Below are calculated formation energy, density and mean nearest-neighbour distance for 11 crystals of three elements. The method throughout is PET-OMat-S, and the code is UPET. We list the mean atomic mass for reference only, since it comes from the formula and not from the calculations.

```
crystal            mean atomic mass (u)  formation energy (eV/atom)  density (g/cm³)  mean nearest-neighbour distance (Å)
AlBN2 (P3m1)                       16.5                     -0.9842             3.27                                1.649
LiCuCl2 (P3m1)                     35.3                     -1.2531             2.91                                2.353
In4Sb3N (P3m1)                    104.8                      0.1765             5.57                                2.617
CaNi4S8 (R-3m)                     40.9                     -0.4725             3.40                                2.322
HfNb5B4 (P4/m)                     68.6                     -0.5830             8.70                                2.235
CaFe2As2 (I4/mmm)                  60.3                     -0.5158             6.05                                2.486
Fe2Co2Ni (C2/m)                    57.6                      0.0138             8.54                                2.468
Ca3BN3 (P4/mmm)                    24.7                     -1.1357             2.77                                1.906
GdZnCu (Imm2)                      95.4                     -0.3272             8.16                                2.711
In2Au3Sb5 (R3m)                   142.9                      0.0356             7.36                                2.730
Al2CuIr (P4/mmm)                   77.4                     -0.5703             9.50                                2.594
```

The mean atomic mass and the formation energy mostly rise together here, with a few crystals out of step. An exception to watch for is HfNb5B4. Its mean atomic mass of 68.6 u is above the 40.9 u of CaNi4S8, and still its formation energy (-0.5830 eV/atom) is lower than that of CaNi4S8 (-0.4725 eV/atom). If we take only the 3 crystals that contain boron, the formation energy averages -0.9010 eV/atom. Over the remaining crystals it averages -0.3641 eV/atom.